Computed density of states near the Fermi level and outward shift of the neighbours of point defects in crystals that contain zirconium

The density of states near the Fermi level and outward shift of the neighbours of 16 point defects in crystals that contain zirconium were calculated with PBE in VASP and are listed below.

```
crystal	crystal structure	defect	DOS within 0.4 eV of the Fermi level (states/eV per atom)	mean outward shift of neighbours (Å)
ZrHfC2	P4/mmm	Zr-on-Hf antisite, cell of 32 atoms	0.1	0.01
ZrHf2CN2	P-3m1	Zr vacancy, cell of 23 atoms	0.2	0.09
ZrHfCN	R3m	Zr-on-Hf antisite, +2% biaxial strain in the (0001) plane, cell of 28 atoms	0.3	0.02
Zr2As3Se	P4mm	As vacancy (8-fold site), cell of 23 atoms	0.3	-0.05
ZrHf3N4	Cmmm	Hf vacancy (site 1 of 2), cell of 31 atoms	0.3	0.09
Zr5HfN6	P-6m2	N vacancy (site 2 of 3), cell of 35 atoms	0.3	0.04
ZrN	I4/mmm	Zr vacancy, −3% biaxial strain in the (001) plane, cell of 31 atoms	0.3	0.04
ZrTa2C3	P-3m1	C vacancy (next to 3 Ta and 3 Zr), cell of 23 atoms	0.3	0.06
ZrNbCN	P4/mmm	Nb vacancy, cell of 31 atoms	0.4	0.08
ZrHfTi2N4	I-4m2	Ti vacancy (site 1 of 2), cell of 31 atoms	0.4	0.10
ZrTiN2	Amm2	N vacancy (site 2 of 6), cell of 23 atoms	0.4	0.07
ZrW2	cubic Laves	W-on-Zr antisite, cell of 24 atoms	0.5	-0.02
Zr3Ag4Ge2	P-62m	Ge vacancy, cell of 26 atoms	0.6	-0.07
CaZrPt6	P4/mmm	Ca vacancy, cell of 31 atoms	0.7	-0.09
ZrFe2	cubic Laves	Fe-on-Zr antisite, cell of 24 atoms	0.9	-0.04
Zr4CoAu	I422	Zr-on-Co antisite, cell of 24 atoms	1.3	0.13
```

Range of the outward shift of the neighbours: from -0.09 Å for the Ca vacancy in CaZrPt6 to 0.13 Å for the Zr-on-Co antisite in Zr4CoAu. Sorting by outward shift of the neighbours gives no clear order in the density of states near the Fermi level. Of the crystals, 8 contain nitrogen. Their mean outward shift of the neighbours is 0.07 Å, against -0.01 Å for the others.